Listed below are the maximum zone-centre phonon frequency without LO shift, minimum optical phonon frequency and lattice parameter a of 6 crystals of space group P-4m2 that contain tellurium, as calculated with MACE-MPA-0+D3(BJ) in MACE.

| crystal | max. phonon at Γ, no LO shift (cm⁻¹) | min. optical phonon at Γ (cm⁻¹) | a (Å) |
|---|---|---|---|
| Hg2TeSe | 138.74 | 15.2 | 4.5309 |
| ZnCdTe2 | 169.33 | 34.8 | 4.4495 |
| Zn2TeSe | 195.03 | 48.6 | 4.1758 |
| MgZnTe2 | 265.69 | 45.6 | 4.4152 |
| Cd2TeSe | 163.04 | 29.4 | 4.4772 |
| HgZnTe2 | 167.29 | 26.3 | 4.4586 |

A larger lattice parameter a usually comes with a lower maximum zone-centre phonon frequency without LO shift in this table, with some exceptions. Against this tendency, MgZnTe2 has a larger lattice parameter a than Zn2TeSe (4.4152 Å against 4.1758 Å) but a higher maximum zone-centre phonon frequency without LO shift (265.69 cm⁻¹ against 195.03 cm⁻¹). Of all entries, Hg2TeSe has the largest lattice parameter a (4.5309 Å) and Zn2TeSe the smallest (4.1758 Å). In the series Zn2TeSe 4.1758 Å, Cd2TeSe 4.4772 Å, Hg2TeSe 4.5309 Å, only one element changes, moving down its group, and the lattice parameter a rises step by step.